Table of mean nearest-neighbour distance and surface energy for films that contain hafnium

The table lists the mean nearest-neighbour distance and surface energy of 8 films that contain hafnium, calculated with MACE-MPA-0 in MACE.

<table>
<tr><th>crystal</th><th>crystal structure</th><th>film</th><th>mean nearest-neighbour distance (Å)</th><th>surface energy (J/m²)</th></tr>
<tr><td>HfN(10-10)</td><td>NiAs type</td><td>10.8 Å</td><td>2.225</td><td>1.807</td></tr>
<tr><td>Hf2TiWC4(010)</td><td>C2/m</td><td>6.4 Å</td><td>2.089</td><td>2.898</td></tr>
<tr><td>HfTiSi2Ge2(100)</td><td>C2</td><td>8.8 Å</td><td>2.615</td><td>1.450</td></tr>
<tr><td>Hf2TiC2O(110)</td><td>I4/mmm</td><td>4.5 Å</td><td>2.120</td><td>1.774</td></tr>
<tr><td>HfTi2CN2(010)</td><td>Immm</td><td>4.4 Å</td><td>2.158</td><td>1.751</td></tr>
<tr><td>Hf4BiAsP2(11-20)</td><td>P-6m2</td><td>7.5 Å</td><td>2.586</td><td>1.431</td></tr>
<tr><td>HfTi5N6(100)</td><td>C2/m</td><td>9.0 Å</td><td>2.065</td><td>2.506</td></tr>
<tr><td>Hf2Ti2C3N(11-20)</td><td>R-3m</td><td>6.3 Å</td><td>2.074</td><td>2.880</td></tr>
</table>

Of all entries, Hf2TiWC4(010) has the highest surface energy (2.898 J/m²) and Hf4BiAsP2(11-20) the lowest surface energy (1.431 J/m²). Crystals with a higher surface energy mostly have a smaller mean nearest-neighbour distance. The tendency does not hold for Hf2TiWC4(010) and HfTi5N6(100). Although Hf2TiWC4(010) has a higher surface energy (2.898 J/m² against 2.506 J/m²), its mean nearest-neighbour distance of 2.089 Å is larger than the 2.065 Å of HfTi5N6(100). The mean surface energy is 2.326 J/m² among the 4 crystals that contain carbon and 1.798 J/m² among the rest.